The table lists the volume per atom and longitudinal speed of sound of 10 crystals that contain molybdenum, all calculated with SevenNet-0 in SevenNet 0.13.0.

| crystal | volume per atom (Å³) | longitudinal speed of sound (km/s) |
|---|---|---|
| TaV2MoO8 (Cm) | 13.37 | 5.712 |
| W2MoSi6 (C2/m) | 13.68 | 5.902 |
| ReMo3 (Pm-3n) | 15.83 | 5.777 |
| Nb2V3Mo (R-3m) | 15.68 | 5.671 |
| ZrMoCN (R3m) | 11.25 | 5.968 |
| CrNi2Mo (P4/mmm) | 12.26 | 6.426 |
| NbRe2Mo (C2/m) | 16.03 | 4.911 |
| HfNbMoC (P-6m2) | 15.70 | 4.666 |
| Co2RhMo (P3m1) | 13.06 | 4.804 |
| Ta3WMo2 (P4/mmm) | 17.00 | 4.438 |

At 6.426 km/s, the longitudinal speed of sound of CrNi2Mo is the highest in the set. That of Ta3WMo2, 4.438 km/s, is the lowest. Where the longitudinal speed of sound is higher, the volume per atom is usually smaller. Compare ReMo3 and Co2RhMo. Although the longitudinal speed of sound of ReMo3 is higher (5.777 km/s against 4.804 km/s), its volume per atom (15.83 Å³) is larger than the 13.06 Å³ of Co2RhMo.